The values of surface energy and mean nearest-neighbour distance shown here for 8 films that contain palladium come from EAM calculations carried out in LAMMPS.

| crystal | crystal structure | film | surface energy (J/m²) | mean nearest-neighbour distance (Å) |
|---|---|---|---|---|
| Au3Pd(100) | I4/mmm | 8.1 Å | 1.166 | 2.77 |
| Co2NiPd(110) | Pmmm | 4.2 Å | 1.729 | 2.50 |
| Pd4Mo(10-11) | R-3m | 4.7 Å | 1.753 | 2.60 |
| Pd3Pt2(001) | Immm | 13.9 Å | 1.759 | 2.69 |
| PdPt(101) | P4/mmm | 4.6 Å | 1.903 | 2.61 |
| Fe3NiPdPt(010) | Amm2 | 7.4 Å | 2.035 | 2.54 |
| Pd2Pt3(100) | C2/m | 4.0 Å | 2.188 | 2.67 |
| Pd2Pt7(0001) | P-31m | 13.5 Å | 2.424 | 2.72 |

Au3Pd(100) has the largest mean nearest-neighbour distance in the table, at 2.77 Å, while Co2NiPd(110) has the smallest mean nearest-neighbour distance, at 2.50 Å. Across these crystals, the surface energy and the mean nearest-neighbour distance do not appear to be related in any obvious way.